Computed mean nearest-neighbour distance and work function for films that contain titanium

Calculations with r2SCAN, performed in the unnamed plane-wave code, provide the mean nearest-neighbour distance and work function of the 10 films that contain titanium shown below.

| crystal | crystal structure | film | mean nearest-neighbour distance (Å) | work function (eV) |
|---|---|---|---|---|
| TiMo6(100) | C2/m | 8.9 Å | 2.56 | 4.029 |
| Ti2GaPt2Sb(110) | I-42d | 8.6 Å | 2.54 | 4.221 |
| TiSiGe(001) | C2/c | 4.3 Å | 2.50 | 3.757 |
| Ti2CoNi2Si4(11-20) | P3m1 | 5.8 Å | 2.29 | 4.417 |
| HfTiNbN3(010) | Imm2 | 8.7 Å | 2.14 | 2.712 |
| TiNbC2(110) | P4/mmm | 11.0 Å | 2.13 | 3.717 |
| TiN(001) | rock salt | 10.5 Å | 2.07 | 2.722 |
| Ti2CN(11-20) | R-3m | 9.0 Å | 2.05 | 3.556 |
| Ti2O3(0001) | R-3c | 9.2 Å | 1.94 | 3.406 |
| Ti2AlO5(001) | Cmcm | 9.7 Å | 1.84 | 3.126 |

In most cases, a crystal with a larger mean nearest-neighbour distance than another also has the larger work function of the two. The tendency does not hold for HfTiNbN3(010) and Ti2CN(11-20): HfTiNbN3(010) has the larger mean nearest-neighbour distance of the two, 2.14 Å against 2.05 Å, but its work function, 2.712 eV, is smaller than that of Ti2CN(11-20), 3.556 eV. Among these crystals, TiMo6(100) shows the largest mean nearest-neighbour distance (2.56 Å), while Ti2AlO5(001) shows the smallest (1.84 Å).